### Values of band gaps for a set of crystals with the rock-salt structure

For 15 crystals with the rock-salt structure, I calculated the band gaps with PBE0@PBE in GPAW, and the results are in the table below. These calculations start from structures that had already been relaxed with r2SCAN. The mean atomic mass in the table is not a calculated result. It follows directly from the formula.

```
crystal,band gap (eV),mean atomic mass (u)
KF,9.2,29.05
LiCl,8.6,21.20
MgO,7.3,20.15
NaCl,7.3,29.22
KCl,7.3,37.27
CsCl,6.9,84.18
NaBr,6.1,51.45
SrO,5.8,51.81
RbI,5.5,106.18
MgS,4.5,28.18
BaO,4.3,76.66
SrS,4.2,59.84
CaSe,3.8,59.52
MgSe,3.4,51.64
BaTe,3.0,132.47
```

The largest band gap belongs to KF (9.2 eV), while BaTe has the smallest (3.0 eV). On the whole, the mean atomic mass falls as the band gap rises in this table. CsCl doesn't follow this. Its band gap is larger than that of MgSe (6.9 eV against 3.4 eV), yet its mean atomic mass, 84.18 u, is higher than the 51.64 u of MgSe. Taking the 4 crystals that contain chlorine, the mean band gap is 7.5 eV, against 5.2 eV for the rest.